Data for crystals that contain thallium: calculated minimum direct gaps

This table collects calculated minimum direct gaps for 21 crystals that contain thallium. The method throughout is PBE, and the program is CP2K. Unlike the other columns, the mean atomic mass was not calculated but simply taken from the formula.

```
crystal                    mean atomic mass (u)  minimum direct gap (eV)
Sr2TlAsI2 (P-6m2)                        118.06                      0.6
TlAgTe (Pnma)                            146.62                      0.7
TaNbTl6O8 (Amm2)                         101.76                      1.1
Cs2GaTlBr3F3 (R3m)                        83.66                      1.3
TlPbI3 (cubic perovskite)                158.46                      1.3
CsTlCl3 (Fm-3m)                           88.73                      1.5
Tl3SbCl6 (Fm-3m)                          94.76                      1.5
ScTlS2 (P6_3/mmc)                         78.36                      1.7
TlAg2AsO4 (I-42m)                         69.88                      1.7
Tl4Br3Cl (Cmmm)                          136.59                      2.0
TaTlPb2O6 (Fm-3m)                         89.57                      2.1
Tl2SnCl6 (Fm-3m)                          82.24                      2.4
YTlS2 (R-3m)                              89.35                      2.5
YTl2AuCl6 (Fm-3m)                         90.73                      2.5
V2Tl4O7 (P-3m1)                           79.34                      2.6
Cs2ScTlBr6 (Fm-3m)                        99.46                      3.0
InTlBi2F8 (Cm)                            74.10                      3.6
ScTl3F6 (Fm-3m)                           77.21                      3.6
KTlCl2 (P-3m1)                            78.59                      3.7
ScTlF4 (P4/mmm)                           54.22                      4.5
RbTlSnF6 (P3m1)                           58.06                      4.9
```

As a rule, crystals with a higher mean atomic mass have a smaller minimum direct gap, though the tendency is not strict. Cs2ScTlBr6 and ScTlS2 show an exception. The mean atomic mass is higher for Cs2ScTlBr6 (99.46 u, against 78.36 u for ScTlS2), yet the minimum direct gap of Cs2ScTlBr6 is larger: 3.0 eV against 1.7 eV.